**Computed Poisson's ratio, estimated Vickers hardness, effective hole mass and longitudinal speed of sound for crystals of space group Imm2 that contain phosphorus**

The table lists Poisson's ratio, estimated Vickers hardness, effective hole mass and longitudinal speed of sound for 7 crystals of space group Imm2 that contain phosphorus, all computed with LDA in VASP.

| crystal | Poisson's ratio | estimated Vickers hardness (GPa) | hole mass (mₑ) | longitudinal speed of sound (km/s) |
|---|---|---|---|---|
| B3SbAsP | 0.1678 | 18.07 | 0.2 | 7.633 |
| Al4GaP5 | 0.2711 | 7.32 | 0.3 | 7.487 |
| Al3As2P | 0.2725 | 6.47 | 0.3 | 6.403 |
| Al2Ga2InP5 | 0.2704 | 7.00 | 0.3 | 6.316 |
| Al3SbAsP | 0.2769 | 5.68 | 0.2 | 5.801 |
| GaIn2P3 | 0.2794 | 5.96 | 0.2 | 5.224 |
| Ga3SbAsP | 0.2505 | 6.43 | 0.1 | 4.935 |

A higher estimated Vickers hardness usually goes with a higher longitudinal speed of sound. Ga3SbAsP and Al3SbAsP go against this: Ga3SbAsP has the higher estimated Vickers hardness (6.43 GPa vs 5.68 GPa), yet its longitudinal speed of sound is lower (4.935 km/s vs 5.801 km/s).

Going down the group (B3SbAsP 18.07 GPa, Al3SbAsP 5.68 GPa, Ga3SbAsP 6.43 GPa), the estimated Vickers hardness does not change in one direction. Al3As2P and Ga3SbAsP have nearly the same estimated Vickers hardness (6.47 GPa, 6.43 GPa) but clearly different longitudinal speed of sound: 6.403 km/s vs 4.935 km/s. B3SbAsP tops the table in estimated Vickers hardness with 18.07 GPa, while Al3SbAsP sits at the bottom with 5.68 GPa.